Listed below are 9 point defects in crystals that contain indium together with their outward shift of the neighbours and maximum shift of a host atom. These quantities were computed with rVV10, and the calculations were run in the unnamed plane-wave code.

<table>
<tr><th>crystal</th><th>crystal structure</th><th>defect</th><th>mean outward shift of neighbours (Å)</th><th>max. shift of a host atom (Å)</th></tr>
<tr><td>GaIn3Se4</td><td>Cm</td><td>Se vacancy (site 1 of 4), +1% biaxial strain in the (10-10) plane, cell of 31 atoms</td><td>0.27</td><td>0.7</td></tr>
<tr><td>GaIn3Se3S</td><td>P3m1</td><td>In vacancy (next to 1 In and 3 Se), cell of 31 atoms</td><td>0.03</td><td>1.2</td></tr>
<tr><td>In3GeSbSe7</td><td>P3m1</td><td>Se vacancy (site 4 of 7), cell of 35 atoms</td><td>0.24</td><td>0.2</td></tr>
<tr><td>InGe2SbTe5</td><td>P3m1</td><td>In vacancy, cell of 35 atoms</td><td>−0.08</td><td>0.5</td></tr>
<tr><td>In2Bi2As3Br3</td><td>–</td><td>Br vacancy (site 1 of 3), sheet, cell of 19 atoms</td><td>−0.13</td><td>1.0</td></tr>
<tr><td>GaInSeS</td><td>P-6m2</td><td>In-on-Ga antisite, cell of 32 atoms</td><td>0.13</td><td>0.2</td></tr>
<tr><td>HfIn2Se3</td><td>P2_1/m</td><td>Hf vacancy, cell of 47 atoms</td><td>0.27</td><td>1.1</td></tr>
<tr><td>In8TeSe6S</td><td>P3m1</td><td>S-on-Se antisite (site 4 of 6), cell of 48 atoms</td><td>−0.06</td><td>0.1</td></tr>
<tr><td>In2SiS3</td><td>P-1</td><td>S-on-In antisite (1-fold site), cell of 36 atoms</td><td>−1.07</td><td>1.5</td></tr>
</table>

The largest maximum shift of a host atom in the table belongs to the S-on-In antisite in In2SiS3, with 1.5 Å. The smallest maximum shift of a host atom is that of the S-on-Se antisite in In8TeSe6S, with 0.1 Å. In the present set, the outward shift of the neighbours offers no clear indication of the maximum shift of a host atom.